**Values of change in volume per atom, distance to the site's neighbours and substitution energy calculated for point defects in crystals that contain tantalum**

The 20 point defects in crystals that contain tantalum in the table were treated with PET-OMAD-S in UPET, and their change in volume per atom, distance to the site's neighbours and substitution energy are given as calculated.

```
crystal      crystal structure                                                            defect  change in volume (%)  mean distance to neighbours (Å)  substitution energy (eV)
TaW7N8                      Pm                                        Bi-doped, cell of 32 atoms                  13.6                           2.8670                      0.98
Hf2Ta2NbC5                 R3m                                        Pb-doped, cell of 30 atoms                   2.5                           2.3572                      7.55
YTaC2                     R-3m                                        Zr-doped, cell of 28 atoms                   1.3                           2.3142                      0.20
TaAl5CuMo               P4/mmm                                        Sn-doped, cell of 32 atoms                   1.3                           2.8410                      0.58
TiTaCo6                 P4/mmm                                        Hf-doped, cell of 32 atoms                   0.7                           2.5641                      0.25
TiTaSi4                   F222                                        Ga-doped, cell of 36 atoms                   0.5                           2.6928                      0.48
TaN                      P-62m                                        Zr-doped, cell of 36 atoms                   0.5                           2.1041                     -0.62
TaNbN2                   P-6m2                                        Hf-doped, cell of 36 atoms                   0.5                           2.2464                     -0.68
TiTaSi2                  P-6m2                                        Al-doped, cell of 36 atoms                   0.4                           2.7941                      0.46
Ta6AlSiC4                P-6m2                                        Ge-doped, cell of 48 atoms                   0.2                           2.6904                      0.25
Ta2O2F3                   C2/c                                        Nb-doped, cell of 28 atoms                   0.0                           2.0905                     -0.25
TaGa3                   I4/mmm                                        Al-doped, cell of 36 atoms                   0.0                           2.8011                     -0.02
TaNbAl12Mo2               Pmmm                                         W-doped, cell of 32 atoms                  -0.1                           2.7763                      0.50
ZrTa5C6                  P-3m1                                         N-doped, cell of 48 atoms                  -0.1                           2.2772                     -1.14
Ta                         bcc                                        Mo-doped, cell of 32 atoms                  -0.5                           2.7628                     -0.39
TaNb3C4                   Pmm2                                        Mo-doped, cell of 32 atoms                  -0.5                           2.2285                      1.18
TiTaAl6                 P4/mmm  V-doped, +1% biaxial strain in the (001) plane, cell of 32 atoms                  -0.6                           2.8019                      0.70
TaNbC2                   P-6m2                                        Mo-doped, cell of 36 atoms                  -0.6                           2.2159                     -0.09
TaAl3                     Cmmm                                         W-doped, cell of 36 atoms                  -0.7                           2.8063                      0.62
Ta2NbAl9                  Fmmm                                         V-doped, cell of 36 atoms                  -0.8                           2.7743                      0.22
```

No crystal in the table exceeds Bi-doped TaW7N8 in change in volume per atom, at 13.6 %, and none falls below V-doped Ta2NbAl9, at -0.8 %. No consistent trend links the substitution energy to the change in volume per atom here. The 3 crystals that contain nitrogen have a mean change in volume per atom of 4.9 %, the others one of 0.2 %.

The defects are neutral, and their energies refer to atoms exchanged with the pure elements.